**Crystals of space group C2/m: calculated effective hole mass and band gap**

Using CP2K 2026.2 with PBE, we computed the effective hole mass and band gap of 17 crystals of space group C2/m, and the table reports the results.

```
crystal     hole mass (mₑ)  band gap (eV)
Sc2Si2O7               3.3          4.274
Y2ScAl3N6              0.5          0.747
MgHfZnSe4              0.4          1.066
NaAg4Br5               0.8          1.106
Sc3AlGa2N6             0.6          1.306
Sc2GaN3                0.5          0.864
Ti3GeO8                2.3          1.323
TiSiSn2O8              1.8          1.611
Pb6SeS5                0.1          0.409
Si3CO8                 1.6          3.191
HfSn3O8                1.7          1.387
La4Y2O9                1.5          3.870
Sr4NbBiO8              0.3          0.471
LuScO3                 1.8          3.702
Sc2AlInN4              0.7          1.594
Mg4ZrHfO8              1.9          4.096
MgGeC2N4               0.4          1.038
```

The effective hole mass and the band gap broadly rise together: a larger effective hole mass usually goes with a larger band gap. Compared with La4Y2O9, Ti3GeO8 has a larger effective hole mass (2.3 mₑ versus 1.5 mₑ) but a band gap that is smaller (1.323 eV versus 3.870 eV), contrary to the general tendency. Averaged over the 9 crystals that contain oxygen, the effective hole mass is 1.8 mₑ. For the remaining crystals, the average is 0.5 mₑ.